Crystals that contain phosphorus: Young's modulus and longitudinal speed of sound

The table lists the Young's modulus and longitudinal speed of sound of 12 crystals that contain phosphorus. All values were calculated with PBE+D4 in CP2K 2026.2.

```
crystal            Young's modulus (GPa)  longitudinal speed of sound (km/s)
NaSrIn3P4 (P-43m)                  32.33                                 4.0
NaCaIn3P4 (P-43m)                  48.18                                 4.5
In3AsP2 (I-4m2)                    75.36                                 4.5
InP (wurtzite)                     79.77                                 4.8
InP (zinc blende)                  80.45                                 4.8
In2PN (Pmc2_1)                     94.98                                 4.9
GaP (rock salt)                   101.62                                 5.4
InP (rock salt)                   106.71                                 4.8
Al3AsP2 (I-4m2)                   116.73                                 7.1
AlP (wurtzite)                    120.04                                 8.0
Al2PN (Pmc2_1)                    172.41                                 8.8
InBPN (P3m1)                      190.39                                 6.7
```

The Young's modulus generally increases with the longitudinal speed of sound. This holds for most, though not necessarily all, of the crystals. The trend does not hold for In2PN and InP (rock salt). In2PN has a higher longitudinal speed of sound than InP (rock salt) (4.9 km/s and 4.8 km/s). Its Young's modulus of 94.98 GPa is still lower than the 106.71 GPa of InP (rock salt). Averaged over the 3 crystals that contain nitrogen, the Young's modulus is 152.59 GPa. Averaged over the rest, it is 84.58 GPa.